## Crystals that contain scandium: elastic constant C33 and isotopically pure lattice thermal conductivity at 300 K

The table lists the elastic constant C33 and isotopically pure lattice thermal conductivity at 300 K of 10 crystals that contain scandium, calculated with PBEsol in Quantum ESPRESSO.

| crystal | C33 (GPa) | lattice thermal conductivity at 300 K, single isotopes (W/(m K)) |
|---|---|---|
| Sc2AlN3 (P-3m1) | 485.4 | 22.85 |
| ScGaInN3 (P3m1) | 397.8 | 5.87 |
| LaScO3 (P-6m2) | 344.7 | 9.96 |
| ScInN2 (R3m) | 228.2 | 59.27 |
| ScGaN2 (P-4m2) | 214.9 | 52.03 |
| ScAlN2 (P3m1) | 172.9 | 68.68 |
| ScInN2 (P-4m2) | 166.1 | 55.16 |
| ScInN2 (P3m1) | 158.0 | 58.05 |
| YScN2 (P-4m2) | 143.5 | 41.59 |
| LiScS2 (R-3m) | 92.5 | 5.70 |

At 485.4 GPa, the elastic constant C33 of Sc2AlN3 is the highest in the table. At 92.5 GPa, that of LiScS2 is the lowest. The table shows no clear relation between elastic constant C33 and isotopically pure lattice thermal conductivity at 300 K.